SevenNet calculations with SevenNet-0+D3(BJ) gave the formation energy and lattice parameter a of the 15 crystals of space group P4/mmm that contain oxygen set out in the table. These results do not establish that each crystal can be made. Some have only ever been proposed on paper.

| crystal | formation energy (eV/atom) | a (Å) |
|---|---|---|
| Ca2ScTaO6 | -3.1763 | 4.005 |
| Ce3ZrO8 | -3.4926 | 3.780 |
| Ba2HfPbO6 | -2.6658 | 4.255 |
| ZrAl2PbO6 | -2.6153 | 3.716 |
| Ba2TiSnO6 | -2.7932 | 5.770 |
| Sr2ScTaO6 | -3.2748 | 4.051 |
| Sr2TiSnO6 | -2.8118 | 5.654 |
| ScNbPb2O6 | -2.3031 | 4.082 |
| Sr2TaInO6 | -2.7182 | 4.089 |
| Ba2ZrHfO6 | -3.4342 | 4.206 |
| Sr2HfSnO6 | -2.9306 | 4.109 |
| Ca2ScNbO6 | -3.0475 | 4.022 |
| CaZr2PbO6 | -2.8165 | 5.886 |
| SrCaTi2O6 | -3.2441 | 3.891 |
| ScTaPb2O6 | -2.4241 | 4.063 |

Formation energy and lattice parameter a do not appear to be connected in any clear way across these crystals. The 3 crystals that contain tin have a mean lattice parameter a of 5.178 Å, against 4.170 Å for the others.